### Crystals that contain oxygen: minimum direct gaps

The table below lists the minimum direct gaps of 11 crystals that contain oxygen, calculated with PBEsol in CP2K 2026.2. Before these calculations, the structures had been relaxed with a different method, PBE. Mean atomic masses were taken from the formulas, not from the calculations.

```
crystal            mean atomic mass (u)  minimum direct gap (eV)
Cu2O (Pn-3m)                      47.70                    0.313
HfWO5 (I4mm)                      63.19                    1.378
AlInO3 (P6_3/mmc)                 37.96                    2.320
Sc2AlBiO6 (R3)                    42.19                    2.546
PbZrO3 (P4mm)                     69.28                    2.548
MgTi2O5 (Cmcm)                    25.00                    2.846
BaZrO3 (I4/mcm)                   55.31                    3.001
BaTiO3 (R3m)                      46.64                    3.023
LaScNb2O8 (C2)                    41.47                    3.358
Ba2HfO4 (I4/mmm)                  73.88                    3.549
YClO (P4/nmm)                     46.79                    5.149
```

The minimum direct gap does not follow the mean atomic mass in any clear way here. Compare Cu2O and YClO: the mean atomic mass is almost equal (47.70 u against 46.79 u), while the minimum direct gap is 0.313 eV against 5.149 eV. The largest minimum direct gap in the table belongs to YClO (5.149 eV), the smallest to Cu2O (0.313 eV).